# Band gap, mean nearest-neighbour distance and density of crystals that contain tin

VASP was used with HSE06 to calculate band gap, mean nearest-neighbour distance and density. The calculations cover 20 crystals that contain tin. The table below gives the results.

```
crystal	band gap (eV)	mean nearest-neighbour distance (Å)	density (g/cm³)
CoSnO3 (R-3)	2.76	2.0363	6.575
Sn2SeS3 (R-3m)	1.66	2.5905	4.679
CdCu2SnSe2S2 (Fmm2)	0.98	2.4087	5.211
SnSiO4 (P6_3mc)	5.02	1.6551	2.642
Ca3SnSe4 (Pm-3m)	0.38	2.9840	4.334
SnSb (rock salt)	0.00	3.0556	6.999
SrSnO3 (cubic perovskite)	3.17	2.1976	6.316
MgAg2SnTe4 (I-42m)	0.88	2.7875	5.352
CdCu2SnSe2S2 (C2)	0.96	2.4010	5.204
SrSnSe3 (cubic perovskite)	0.00	2.8481	5.056
Zn3Sn (Cu3Au type)	0.00	2.9549	7.164
SnF3 (Fm-3m)	4.23	2.0316	3.496
CdCu2SnSe2S2 (Pc)	0.99	2.3969	5.213
Ba2TiSnO6 (P4mm)	4.18	2.1296	6.626
HfSnO4 (I4_1/a)	4.96	1.9965	8.946
Cu2HgSnTe4 (Fmm2)	0.46	2.6542	6.540
SiSn5N8 (Pm)	1.89	1.9402	5.711
CdAg2SnS4 (Pmn2_1)	1.49	2.4604	4.805
Sn2Bi2O7 (Fd-3m)	3.86	2.1265	8.546
ZnSnO3 (I4/mcm)	2.17	2.0559	6.580
```

The band gap and the mean nearest-neighbour distance mostly move in opposite directions. Where the band gap is larger, the mean nearest-neighbour distance is usually smaller. Ba2TiSnO6 and SiSn5N8 are an example of an exception. Although the band gap of Ba2TiSnO6 is larger, at 4.18 eV against 1.89 eV, its mean nearest-neighbour distance is larger, at 2.1296 Å against 1.9402 Å. Another exception is Sn2SeS3 compared with CdCu2SnSe2S2 (C2). Sn2SeS3 has the larger band gap, at 1.66 eV against 0.96 eV. Its mean nearest-neighbour distance is nonetheless larger, at 2.5905 Å against 2.4010 Å. Consider the 7 crystals that contain oxygen. Their band gap averages 3.73 eV. The remaining crystals average 1.07 eV.

These calculations do not show whether all of the crystals can be made. Some of them exist only on paper.